## Films that contain palladium: mean nearest-neighbour distance and density of states near the Fermi level

Below are the mean nearest-neighbour distance and density of states near the Fermi level for 20 films that contain palladium. I computed every value with PBEsol in VASP 6.6.1.

```
crystal          crystal structure                     film  mean nearest-neighbour distance (Å)  DOS within 0.2 eV of the Fermi level (states/eV per atom)
Ag3Pd(11-20)                 P-6m2                    5.6 Å                                 2.72                                                      0.463
PdIr(10-11)                   R-3m                    4.7 Å                                 2.61                                                      1.418
NiPdSiGe(010)               Pmc2_1                   17.7 Å                                 2.35                                                      0.405
Pd2Si(10-10)                 P-62m                   11.2 Å                                 2.41                                                      0.270
PdBi2(010)                    C2/m                    8.5 Å                                 2.76                                                      0.509
Ni3Pd(110)                    Pmmm                    8.3 Å                                 2.44                                                      1.744
CoNiPd(110)                   I4mm                    5.5 Å                                 2.42                                                      1.381
Pd3Te4S2(10-10)                  –   10 Å, S at the surface                                 2.55                                                      0.517
PdBi(11-20)              NiAs type                    6.4 Å                                 2.76                                                      0.749
PdSi(100)                     Pnma                    5.6 Å                                 2.39                                                      0.440
Co2Pd(001)                       –  12 Å, Co at the surface                                 2.47                                                      1.147
Pd3P(010)                     Pnma                    3.7 Å                                 2.29                                                      0.776
PdPtSi2(100)                Pmn2_1                    3.6 Å                                 2.41                                                      0.637
Mg2ZnPd(110)                P4/mmm                    6.8 Å                                 2.71                                                      0.338
PdIrSi2(010)                Pmn2_1                   10.8 Å                                 2.40                                                      0.551
PdPt(101)                        –  14 Å, Pt at the surface                                 2.73                                                      1.911
TiPdSi2(010)                P2_1/m                    3.5 Å                                 2.45                                                      0.778
Ni4Pd(001)                    C2/m                   10.6 Å                                 2.43                                                      1.747
YNbPd(110)                    I4mm                    4.6 Å                                 2.63                                                      1.125
NiPdSi(11-20)                 P3m1                    7.9 Å                                 2.33                                                      0.587
```

In these crystals the density of states near the Fermi level and the mean nearest-neighbour distance look unrelated. I split the table: the 7 crystals that contain silicon average 0.524 states/eV per atom in density of states near the Fermi level, the remaining ones 1.063 states/eV per atom.